### Transverse speed of sound and Young's modulus of crystals that contain rubidium

The table lists transverse speed of sound and Young's modulus for 9 crystals that contain rubidium. All values were calculated with PBEsol in VASP.

| crystal | structure | transverse speed of sound (km/s) | Young's modulus (GPa) |
|---|---|---|---|
| Rb2AgBiCl6 | Fm-3m | 1.53 | 24.75 |
| RbMgF3 | cubic perovskite | 3.35 | 115.38 |
| RbSr2AsI2 | P-6m2 | 1.75 | 33.14 |
| RbLaO2 | R-3m | 2.58 | 94.15 |
| RbYO2 | R-3m | 3.17 | 129.14 |
| Rb4PdPtC4 | C2/m | 1.91 | 42.77 |
| CsRbNaYCl6 | F-43m | 1.90 | 28.04 |
| Rb2PdBr6 | Fm-3m | 1.24 | 18.24 |
| RbBr | CsCl type | 1.56 | 24.85 |

RbMgF3 has the highest transverse speed of sound in the table, at 3.35 km/s. Rb2PdBr6 has the lowest, at 1.24 km/s. Crystals with a higher Young's modulus mostly have a higher transverse speed of sound as well. RbSr2AsI2 and CsRbNaYCl6 go against the tendency. The Young's modulus is higher for RbSr2AsI2, at 33.14 GPa against 28.04 GPa. Its transverse speed of sound is still lower, at 1.75 km/s against 1.90 km/s.

Whether all of these crystals can be made is not shown by the calculations. Some exist only on paper.